**Calculated volume per atom and effective electron mass of crystals that contain yttrium**

The table below lists the volume per atom and effective electron mass of 16 crystals that contain yttrium, all calculated with LDA in GPAW 26.7.0.

```
crystal                   volume per atom (Å³)  electron mass (mₑ)
YAlO3 (cubic perovskite)                  9.71                0.44
YGaN2 (I-42d)                            12.81                0.55
YInAg2S4 (I-4)                           23.84                0.26
LaYGa2O6 (I-42m)                         11.13                0.81
YGaN2 (P3m1)                             14.31                0.23
YTaSi2O8 (I-4m2)                         10.74                1.77
LaYH6O6 (P-6)                             8.76                0.55
LiYS2 (R-3m)                             18.99                0.41
YScAl2O6 (I-42m)                          9.41                1.03
CsYS2 (R-3m)                             27.02                0.44
YGaP2 (P3m1)                             24.68                0.11
YAlO3 (P3m1)                             11.38                0.39
LiYTe2 (R-3m)                            26.52                0.35
Y2CdSe4 (spinel)                         27.01                0.13
LuY2ScO6 (P-6m2)                         13.41                0.90
LuYV2O8 (I-4m2)                          12.41                1.02
```

Of all the crystals in the table, CsYS2 has the largest volume per atom, 27.02 Å³, and LaYH6O6 the smallest, 8.76 Å³. There is a general tendency for the effective electron mass to be smaller in crystals whose volume per atom is larger, even if not every pair follows it. One exception is CsYS2 compared with YGaN2 (P3m1). Its volume per atom of 27.02 Å³ exceeds the 14.31 Å³ of YGaN2 (P3m1), while its effective electron mass of 0.44 mₑ is larger than the 0.23 mₑ of YGaN2 (P3m1).

As a rule, LDA underestimates volumes slightly, so the densities it gives are slightly higher than measured ones.